Maximum atomic spin moment and gap between filled and empty levels for a set of point defects in crystals that contain lithium

This section collects maximum atomic spin moment and gap between filled and empty levels for 11 point defects in crystals that contain lithium. The values are results of PBE0@PBE calculations carried out with GPAW 26.7.0. The crystal structures used here had been relaxed beforehand with PBE.

```json
[
  {"crystal": "CsLiSO4", "crystal structure": "P6_3", "defect": "S vacancy, cell of 27 atoms", "max. spin moment of an atom (μB)": 0.930, "gap between filled and empty levels (eV)": 3.590},
  {"crystal": "Li2PdP2O7", "crystal structure": "Imma", "defect": "F-doped, cell of 24 atoms", "max. spin moment of an atom (μB)": 0.698, "gap between filled and empty levels (eV)": 2.112},
  {"crystal": "Li2GeTeO6", "crystal structure": "R3", "defect": "Te vacancy, cell of 39 atoms", "max. spin moment of an atom (μB)": 0.454, "gap between filled and empty levels (eV)": 2.677},
  {"crystal": "LiF", "crystal structure": "I4/mmm", "defect": "H interstitial, +0.5% biaxial strain in the (001) plane, cell of 33 atoms", "max. spin moment of an atom (μB)": 0.242, "gap between filled and empty levels (eV)": 4.992},
  {"crystal": "LiHF2", "crystal structure": "R-3m", "defect": "F vacancy, −2% biaxial strain in the (0001) plane, cell of 31 atoms", "max. spin moment of an atom (μB)": 0.217, "gap between filled and empty levels (eV)": 4.897},
  {"crystal": "NaLiC2", "crystal structure": "C2", "defect": "H interstitial, cell of 25 atoms", "max. spin moment of an atom (μB)": 0.216, "gap between filled and empty levels (eV)": 3.248},
  {"crystal": "LiSiNO", "crystal structure": "Pca2_1", "defect": "N vacancy, cell of 31 atoms", "max. spin moment of an atom (μB)": 0.170, "gap between filled and empty levels (eV)": 2.344},
  {"crystal": "Li2S", "crystal structure": "antifluorite", "defect": "Cd-doped, cell of 48 atoms", "max. spin moment of an atom (μB)": 0.160, "gap between filled and empty levels (eV)": 1.465},
  {"crystal": "LiPdClO6", "crystal structure": "P312", "defect": "H interstitial, cell of 28 atoms", "max. spin moment of an atom (μB)": 0.119, "gap between filled and empty levels (eV)": 1.903},
  {"crystal": "LiYNCl", "crystal structure": "R3m", "defect": "H interstitial, cell of 29 atoms", "max. spin moment of an atom (μB)": 0.106, "gap between filled and empty levels (eV)": 1.530},
  {"crystal": "Li3SbTe4", "crystal structure": "P-43m", "defect": "Te-on-Sb antisite, cell of 32 atoms", "max. spin moment of an atom (μB)": 0.089, "gap between filled and empty levels (eV)": 1.194}
]
```

- There is a general tendency for the maximum atomic spin moment to be larger in crystals whose gap between filled and empty levels is larger.
- Not every pair follows the rule. For the F vacancy in LiHF2 the gap between filled and empty levels is 4.897 eV and for F-doped Li2PdP2O7 it is 2.112 eV, yet the maximum atomic spin moment of the F vacancy in LiHF2 (0.217 μB) is smaller than that of F-doped Li2PdP2O7 (0.698 μB).
- The comparison of the H interstitial in LiF with the S vacancy in CsLiSO4 also runs against the tendency. Although the gap between filled and empty levels of the H interstitial in LiF is larger (4.992 eV against 3.590 eV), its maximum atomic spin moment of 0.242 μB is smaller than the 0.930 μB found for the S vacancy in CsLiSO4.
- Crystals that contain oxygen, of which there are 5, show a mean maximum atomic spin moment of 0.474 μB, while the other crystals average 0.172 μB.